I ran MACE-MPA-0 calculations in MACE on 10 crystals of space group P4mm that contain iridium to get their volume per atom and density. The table gives the results. I did not calculate the mean atomic mass. It comes from the chemical formula alone. Whether all of these crystals can be made is not something these calculations show. Some of them have only been proposed on paper.

```
crystal      volume per atom (Å³)  density (g/cm³)  mean atomic mass (u)
Al3NiCuIr                    12.9              8.5                 65.90
Al3NiRhIr                    13.1              9.2                 72.46
PtIrRu3Si5                   13.1             10.5                 83.09
Al3NiIrRu                    13.1              9.1                 72.15
TiAlIrRu                     14.2             10.8                 92.03
TiAlRhIr                     14.3             10.7                 92.49
TiIrRuGe                     14.4             11.9                103.45
TiTaNbIr9                    15.0             18.9                170.98
Hf2Pt3Ir3B2                  15.4             16.6                154.05
Ag3Ir3Sb2                    17.7             13.4                142.97
```

The volume per atom ranges from 12.9 Å³ for Al3NiCuIr to 17.7 Å³ for Ag3Ir3Sb2. Crystals with a larger volume per atom mostly have a higher mean atomic mass as well, though not without exceptions.

Ag3Ir3Sb2 does not fit this: its volume per atom is larger than that of TiTaNbIr9 (17.7 Å³ against 15.0 Å³), yet its mean atomic mass is lower (142.97 u against 170.98 u). The 3 crystals that contain nickel have a mean volume per atom of 13.0 Å³, the others one of 14.9 Å³.